Calculations with r2SCAN, carried out in VASP 6.6.1, give the surface energy, mean nearest-neighbour distance and minimum direct gap of the 12 films with (110) faces listed below.

```
crystal,crystal structure,film,surface energy (J/m²),mean nearest-neighbour distance (Å),minimum direct gap (eV)
PbSe(110),rock salt,11.0 Å,0.49,2.967,0.367
InN(110),zinc blende,5.4 Å,1.57,2.092,0.884
HgCdTe2(110),Pmc2_1,11.9 Å,0.17,2.792,1.089
AlN(110),rock salt,10.0 Å,3.57,1.957,1.534
Cd3TeSe2(110),Cmc2_1,13.0 Å,0.27,2.648,1.632
AlSb(110),zinc blende,4.4 Å,0.54,2.615,1.903
SnS2(110),I-42d,11.7 Å,0.60,2.361,1.945
CaC2(110),I4/mmm,13.5 Å,0.46,1.695,2.017
InAgSe2(110),I-42d,4.3 Å,0.31,2.541,2.362
MgTe(110),zinc blende,4.6 Å,0.33,2.715,3.505
Rb2ICl(110),P4/mmm,11.7 Å,0.15,3.467,4.367
SiO2(110),I-42d,5.3 Å,1.41,1.619,4.883
```

In most cases, a crystal with a higher surface energy has a smaller mean nearest-neighbour distance. Compared with Cd3TeSe2(110), PbSe(110) has the higher surface energy (0.49 J/m² against 0.27 J/m²). Even so, its mean nearest-neighbour distance is larger: 2.967 Å against 2.648 Å. Among these crystals, the largest mean nearest-neighbour distance belongs to Rb2ICl(110) (3.467 Å) and the smallest mean nearest-neighbour distance to SiO2(110) (1.619 Å).